# Young's modulus and elastic constant C44 across crystals of three elements

For 16 crystals of three elements we have calculated the Young's modulus and elastic constant C44 with PBEsol+D3, using SIESTA, and the results are collected in the following table.

| crystal | structure | Young's modulus (GPa) | C44 (GPa) |
|---|---|---|---|
| ZnIn2O4 | spinel | 158.0 | 69.08 |
| CuSbN2 | I-42d | 97.3 | 49.30 |
| MgGeN2 | P3m1 | 168.8 | 46.00 |
| Mg3H4O5 | P-3m1 | 124.1 | 28.91 |
| SrCaS2 | P4/mmm | 94.7 | 28.56 |
| AlAgS2 | I-42d | 51.2 | 23.12 |
| CdZnS2 | R3m | 63.8 | 20.91 |
| Cd4TeSe3 | P-43m | 38.2 | 20.65 |
| Zn3Te2Se | P3m1 | 56.8 | 18.16 |
| ZnCdTe2 | P3m1 | 44.2 | 14.27 |
| GaIn3Se4 | P3m1 | 44.9 | 13.33 |
| ZnCdSe2 | R3m | 45.8 | 13.26 |
| Rb3BrCl2 | P-3m1 | 18.8 | 11.79 |
| MgCdSe2 | R3m | 37.5 | 11.56 |
| Cd4TeS3 | P3m1 | 36.3 | 9.95 |
| Rb4HCl3 | P4/mmm | 20.7 | 4.75 |

In the table, MgGeN2 has the highest Young's modulus and Rb3BrCl2 the lowest, with values of 168.8 GPa and 18.8 GPa respectively. The table suggests that the elastic constant C44 generally follows the Young's modulus: crystals whose Young's modulus is higher mostly have an elastic constant C44 that is higher too. Looking closely, ZnCdSe2 and Cd4TeSe3 do not fit the pattern. The Young's modulus is 45.8 GPa for ZnCdSe2 and 38.2 GPa for Cd4TeSe3, while the elastic constant C44 is 13.26 GPa for ZnCdSe2 and 20.65 GPa for Cd4TeSe3, so the elastic constant C44 of ZnCdSe2 is lower. For the 3 crystals that contain magnesium, the mean Young's modulus is 110.1 GPa, and for all the others it is 59.3 GPa.